Here are 8 crystals that contain cadmium together with their band gaps. These values are calculated, not measured: the method is optB86b-vdW, and the program is VASP. Keep in mind that the geometries come from an earlier relaxation with HSE06. The mean atomic mass listed here follows from the formula and does not depend on the calculations.

```
crystal             band gap (eV)  mean atomic mass (u)
CdTe (R3m)                   0.57                 120.0
MgCd2Te3 (Pm)                1.08                 105.3
Mg2Cd3Te5 (I-4m2)            1.20                 102.4
Mg2Cd3Se5 (I-4m2)            1.18                  78.1
Cd2Ge2AsP3 (C2)              0.48                  67.2
CdP2 (Pna2_1)                1.40                  58.1
Mg2Cd3S5 (I-4m2)             1.77                  54.6
Mg2CdSeS2 (Cmc2_1)           2.31                  50.7
```

Here the two properties run against each other: where the mean atomic mass is higher, the band gap is usually smaller. A departure from this is found for MgCd2Te3 and Cd2Ge2AsP3. Although the mean atomic mass of MgCd2Te3 is higher (105.3 u versus 67.2 u), its band gap is larger (1.08 eV versus 0.48 eV).